For 10 point defects in crystals that contain aluminium, the distance to the site's neighbours and change in volume per atom were calculated with GFN1-xTB, using tblite 0.8.0, and the results are collected in the following table.

```json
[
  {"crystal": "AlInP2", "crystal structure": "R3m", "defect": "Sn-doped, cell of 52 atoms", "mean distance to neighbours (Å)": 2.5295, "change in volume (%)": -0.478},
  {"crystal": "GaAl3As4", "crystal structure": "P-43m", "defect": "In-doped, cell of 32 atoms", "mean distance to neighbours (Å)": 2.6641, "change in volume (%)": 0.272},
  {"crystal": "Ga3AlAs4", "crystal structure": "I222", "defect": "Zn-doped, +0.5% biaxial strain in the (100) plane, cell of 32 atoms", "mean distance to neighbours (Å)": 2.5449, "change in volume (%)": 0.373},
  {"crystal": "Al2AsP", "crystal structure": "Cm", "defect": "Zn-doped, −3.6% biaxial strain in the (11-20) plane, cell of 36 atoms", "mean distance to neighbours (Å)": 2.4954, "change in volume (%)": 0.731},
  {"crystal": "AlGa5As4P2", "crystal structure": "Pmm2", "defect": "Ge-doped, cell of 24 atoms", "mean distance to neighbours (Å)": 2.5497, "change in volume (%)": 0.811},
  {"crystal": "Al4As3P", "crystal structure": "P-43m", "defect": "Zn-doped, cell of 32 atoms", "mean distance to neighbours (Å)": 2.5417, "change in volume (%)": 0.845},
  {"crystal": "Al2Ga2AsP3", "crystal structure": "Pm", "defect": "12.5% Pb, +3.6% biaxial strain in the (100) plane", "mean distance to neighbours (Å)": 2.7465, "change in volume (%)": 1.302},
  {"crystal": "Al2Ga3As5", "crystal structure": "Imm2", "defect": "Hg-doped, cell of 30 atoms", "mean distance to neighbours (Å)": 2.6912, "change in volume (%)": 1.388},
  {"crystal": "AlAs", "crystal structure": "zinc blende", "defect": "Cd-doped, cell of 32 atoms", "mean distance to neighbours (Å)": 2.6758, "change in volume (%)": 2.112},
  {"crystal": "Al2GaAsP2", "crystal structure": "I-4m2", "defect": "25% Pb", "mean distance to neighbours (Å)": 2.7843, "change in volume (%)": 6.411}
]
```

Al2GaAsP2 with 25% Pb stands at the upper end of the range, with a distance to the site's neighbours of 2.7843 Å, and Zn-doped Al2AsP at the lower end, with 2.4954 Å. The distance to the site's neighbours and the change in volume per atom rise together in most cases, though not in every pair of crystals.

One departure concerns In-doped GaAl3As4 and Zn-doped Al4As3P. With a distance to the site's neighbours of 2.6641 Å, In-doped GaAl3As4 exceeds Zn-doped Al4As3P (2.5417 Å), while its change in volume per atom, at 0.272 %, is smaller than that of Zn-doped Al4As3P, at 0.845 %. Separating out the 6 crystals that contain gallium gives a mean distance to the site's neighbours of 2.6635 Å for this group and 2.5606 Å for the others.